In the table, 10 point defects in crystals that contain silicon are listed together with their maximum gap near the Fermi level and change in volume per atom, obtained from PBEsol calculations performed in VASP.

```
crystal    crystal structure                                          defect  max. gap near the Fermi level (eV)  change in volume (%)
Zn2SiGeN4                 Pc                                         12.5% S                                1.77                   9.0
SiSn                    P3m1                                        8.33% Al                                0.21                   0.7
Si2GeN4                 Imma                       C-doped, cell of 28 atoms                                1.27                   1.1
MgSiO3                  C2/c                                         4.17% N                                2.80                   0.7
ZnSiO3                   R32                      Al-doped, cell of 40 atoms                                3.25                   0.7
TiSiN2O                   Cc                      Ge-doped, cell of 30 atoms                                2.51                   1.4
Si5PbC6                 P3m1                      Al-doped, cell of 36 atoms                                1.02                   0.5
SiO2                P4_2/mnm                      Al-doped, cell of 24 atoms                                5.35                   1.7
SiGeO4                  Cmmm  3.12% N, −1% biaxial strain in the (001) plane                                2.55                   0.2
Si2GeSnO8               Cmm2                                         6.25% H                                1.89                   1.6
```

- The changes in volume per atom range from 0.2 % for SiGeO4 with 3.12% N to 9.0 % for Zn2SiGeN4 with 12.5% S.
- No tendency linking the change in volume per atom to the maximum gap near the Fermi level could be identified from these data.
- The mean change in volume per atom is 3.8 % among the 3 crystals that contain nitrogen and 0.9 % among those that do not.